For 10 crystals that contain selenium, the minimum direct gaps were calculated at the GLLB-SC level using GPAW. The results are collected in the following table. All structures had been relaxed with r2SCAN before these calculations were made. The mean atomic mass follows from the formula alone and is not computed.

\begin{tabular}{lrr}
\hline
crystal & mean atomic mass (u) & minimum direct gap (eV) \\
\hline
LiGaSeS (I2\_12\_12\_1) & 47 & 4.35 \\
Sr2SeS (R-3m) & 72 & 5.07 \\
ZnCdSeS (R3m) & 72 & 2.19 \\
Cd4SeS3 (Pmm2) & 78 & 1.94 \\
Cd3SeS2 (Cm) & 80 & 1.94 \\
HfTiSe4 (P2\_1/m) & 90 & 0.91 \\
In2Se3 (I4\_1md) & 93 & 2.65 \\
In2CdSe4 (I-4) & 94 & 2.00 \\
Ge4Te3Se (C2/m) & 94 & 0.68 \\
Zn4CdTe4Se (R3m) & 96 & 0.88 \\
\hline
\end{tabular}

Crystals with a larger minimum direct gap tend to have a lower mean atomic mass. Compare In2Se3 and Cd4SeS3: the minimum direct gap is 2.65 eV for In2Se3 and 1.94 eV for Cd4SeS3, so In2Se3 has the larger minimum direct gap. Its mean atomic mass, however, is higher: 93 u against 78 u. The mean minimum direct gap is 3.10 eV over the 5 crystals that contain sulfur and 1.42 eV over the rest.